We calculated the minimum optical phonon frequency, mean nearest-neighbour distance and maximum zone-centre phonon frequency without LO shift of 12 crystals that contain titanium with HSE06, using the unnamed plane-wave code, and the results are collected in the following table.

```
crystal    structure  min. optical phonon at Γ (cm⁻¹)  mean nearest-neighbour distance (Å)  max. phonon at Γ, no LO shift (cm⁻¹)
Ti2VC3          Immm                              232                                2.102                                720.50
TiV2C           Cmcm                              190                                2.202                                564.66
Ti2AlW        P4/mmm                              188                                2.731                                318.43
TiGe       NiAs type                              163                                2.610                                321.62
Ti3N          P6_322                              151                                2.056                                596.84
Ti2InW        P4/mmm                              122                                2.773                                306.30
HfTi2NbN4     P4/mmm                              116                                2.132                                637.51
Ti2SiGeO8      I-4m2                              115                                1.722                                988.28
TiZn2GeO6         R3                              111                                1.893                                786.99
Ti5Ru3        P4/mmm                               89                                2.635                                362.49
TiGeP2O           Cc                               79                                1.984                                771.02
MgTiF6           R-3                               28                                1.878                                683.14
```

For most of the crystals, a higher maximum zone-centre phonon frequency without LO shift goes together with a smaller mean nearest-neighbour distance. An exception is TiGeP2O: its maximum zone-centre phonon frequency without LO shift (771.02 cm⁻¹) is higher than that of MgTiF6 (683.14 cm⁻¹), yet its mean nearest-neighbour distance (1.984 Å) is larger than that of MgTiF6 (1.878 Å). Of all entries, Ti2InW shows the largest mean nearest-neighbour distance, 2.773 Å, and Ti2SiGeO8 the smallest, 1.722 Å. Calculations of this kind do not establish whether all of these crystals can be made, and some of them exist only on paper.